Below are 10 crystals of space group P3_121 with their lattice parameter a and maximum atomic spin moment, as calculated in VASP 6.6.1 with PBE+U.

| crystal | a (Å) | max. spin moment of an atom (μB) |
|---|---|---|
| GdSiBO5 | 6.712 | 6.8 |
| EuCu2GeS4 | 6.181 | 6.7 |
| Li2EuSiO4 | 5.075 | 6.7 |
| MnBPO5 | 6.423 | 4.7 |
| MnBSbO5 | 6.786 | 4.7 |
| BaCoO2 | 5.914 | 2.5 |
| SrLi2CrO4 | 5.193 | 2.0 |
| CrSnBO5 | 7.220 | 1.1 |
| VGaO4 | 5.453 | 0.0 |
| SrVBO5 | 7.254 | 0.0 |

We see no clear connection between the maximum atomic spin moment and the lattice parameter a here. In terms of lattice parameter a, Li2EuSiO4 sits at the low end with 5.075 Å and SrVBO5 at the high end with 7.254 Å.